Results for crystals of space group P-6m2 that contain chlorine: formation energy and maximum zone-centre phonon frequency without LO shift

The table lists formation energy and maximum zone-centre phonon frequency without LO shift for 12 crystals of space group P-6m2 that contain chlorine, calculated with MACE-MPA-0 in MACE.

| crystal | formation energy (eV/atom) | max. phonon at Γ, no LO shift (cm⁻¹) |
|---|---|---|
| Li3BrCl2 | -1.7725 | 407.7 |
| Sr2TlAsCl2 | -1.4738 | 188.2 |
| CsBa2AsCl2 | -1.7607 | 153.8 |
| NaNbNCl | -0.6539 | 591.8 |
| KNbNCl | -0.5333 | 553.3 |
| RbNbNCl | -0.4166 | 582.1 |
| K3ICl2 | -1.8634 | 185.3 |
| Ti2Pb2P3Cl3 | -0.6290 | 323.9 |
| LiNbNCl | -0.8416 | 607.0 |
| Cs3ICl2 | -1.8987 | 148.1 |
| Na3BrCl2 | -1.7951 | 252.3 |
| Mg2PCl | -0.9796 | 305.5 |

The data show a tendency for a higher formation energy to go with a higher maximum zone-centre phonon frequency without LO shift. Compare KNbNCl (formation energy -0.5333 eV/atom, maximum zone-centre phonon frequency without LO shift 553.3 cm⁻¹) with LiNbNCl (formation energy -0.8416 eV/atom, maximum zone-centre phonon frequency without LO shift 607.0 cm⁻¹). Here the crystal with the higher formation energy has the lower maximum zone-centre phonon frequency without LO shift. Another exception occurs for Sr2TlAsCl2 relative to Li3BrCl2. Formation energy: -1.4738 eV/atom for Sr2TlAsCl2, -1.7725 eV/atom for Li3BrCl2, so the formation energy of Sr2TlAsCl2 is higher. Maximum zone-centre phonon frequency without LO shift: 188.2 cm⁻¹ for Sr2TlAsCl2, 407.7 cm⁻¹ for Li3BrCl2, so the maximum zone-centre phonon frequency without LO shift of Sr2TlAsCl2 is lower. Of the crystals in the table, 4 contain niobium. Their mean maximum zone-centre phonon frequency without LO shift is 583.5 cm⁻¹, compared with 245.6 cm⁻¹ for the others. Maximum zone-centre phonon frequency without LO shift ranges from 148.1 cm⁻¹ for Cs3ICl2 to 607.0 cm⁻¹ for LiNbNCl. Li3BrCl2 and CsBa2AsCl2 have nearly the same formation energy (-1.7725 eV/atom and -1.7607 eV/atom) but clearly different maximum zone-centre phonon frequencies without LO shift (407.7 cm⁻¹ and 153.8 cm⁻¹).